**The density and transverse speed of sound of crystals that contain tantalum**

For 8 crystals that contain tantalum, the following table gives the density and transverse speed of sound. All values were calculated with MACE-MPA-0, using MACE 0.3.16.

```
crystal      structure  density (g/cm³)  transverse speed of sound (km/s)
LaTa2AlO8           Cm            6.125                               2.0
TaWSiC             R3m           12.576                               2.1
TaNb              R-3m           12.150                               2.2
TaPtIrW           Pmm2           19.899                               2.4
Ta2Ge2O7         Fd-3m            7.077                               3.4
YTaSiGeO8        I-4m2            5.792                               3.5
Zr3Ta3Al2C4       P3m1            8.815                               3.6
TaC          rock salt           14.352                               3.9
```

Of all the crystals listed, TaPtIrW has the highest density (19.899 g/cm³) and YTaSiGeO8 the lowest (5.792 g/cm³). There is no obvious connection here between transverse speed of sound and density. Dividing the table into the 3 crystals that contain oxygen and those that do not gives mean density values of 6.331 g/cm³ and 13.558 g/cm³ respectively.